Computed formation energies in crystals that contain molybdenum

Calculations with PBE, performed in CP2K 2026.2, provide the formation energies of the 9 crystals that contain molybdenum gathered in the following table. The mean atomic mass is not a result of the calculations but follows directly from the chemical formula.

```json
[
  {"crystal": "MoTe2O9", "structure": "P-3m1", "formation energy (eV/atom)": -0.82, "mean atomic mass (u)": 41},
  {"crystal": "Ti3MoN2", "structure": "C222_1", "formation energy (eV/atom)": -1.08, "mean atomic mass (u)": 45},
  {"crystal": "TiMo3N4", "structure": "Pm-3m", "formation energy (eV/atom)": -0.52, "mean atomic mass (u)": 49},
  {"crystal": "IrRuMo2O8", "structure": "Cmmm", "formation energy (eV/atom)": -1.38, "mean atomic mass (u)": 51},
  {"crystal": "WMo7N8", "structure": "P2/m", "formation energy (eV/atom)": -0.43, "mean atomic mass (u)": 60},
  {"crystal": "NbAlMo2", "structure": "Heusler", "formation energy (eV/atom)": -0.04, "mean atomic mass (u)": 78},
  {"crystal": "TaMo3N2", "structure": "C2/m", "formation energy (eV/atom)": -0.48, "mean atomic mass (u)": 83},
  {"crystal": "Rh3Mo", "structure": "P6_3/mmc", "formation energy (eV/atom)": -0.24, "mean atomic mass (u)": 101},
  {"crystal": "WMo3", "structure": "P-1", "formation energy (eV/atom)": 0.00, "mean atomic mass (u)": 118}
]
```

Among these crystals, WMo3 has the highest formation energy, at 0.00 eV/atom, while IrRuMo2O8 has the lowest, at -1.38 eV/atom. A higher mean atomic mass generally goes along with a higher formation energy in this set. Not every pair follows this pattern. Although IrRuMo2O8 has a higher mean atomic mass than MoTe2O9, 51 u versus 41 u, its formation energy of -1.38 eV/atom is lower than that of MoTe2O9, which is -0.82 eV/atom.